### Calculated band gaps of crystals of space group I-42d

For 8 crystals of space group I-42d, the band gaps were calculated in VASP at the LAK level and are listed in the table. Structures come from an earlier relaxation with HSE06. Only the mean atomic mass is not a calculated value. It is derived from the formula.

| crystal | band gap (eV) | mean atomic mass (u) |
|---|---|---|
| AlCuSe2 | 1.880 | 62.1 |
| ZnSnP2 | 1.773 | 61.5 |
| Lu2SnTe | 0.621 | 149.1 |
| GeO2 | 4.660 | 34.9 |
| ZnGeP2 | 1.833 | 50.0 |
| SiO2 | 6.013 | 20.0 |
| CuInS2 | 0.718 | 60.6 |
| MgSiP2 | 1.996 | 28.6 |

The mean atomic mass and the band gap tend to move in opposite directions: where the mean atomic mass is higher, the band gap is usually smaller. Compare AlCuSe2 and CuInS2: the mean atomic mass of AlCuSe2 is higher (62.1 u against 60.6 u), while its band gap of 1.880 eV is larger than the 0.718 eV of CuInS2. The largest band gap in the table belongs to SiO2 (6.013 eV), the smallest to Lu2SnTe (0.621 eV).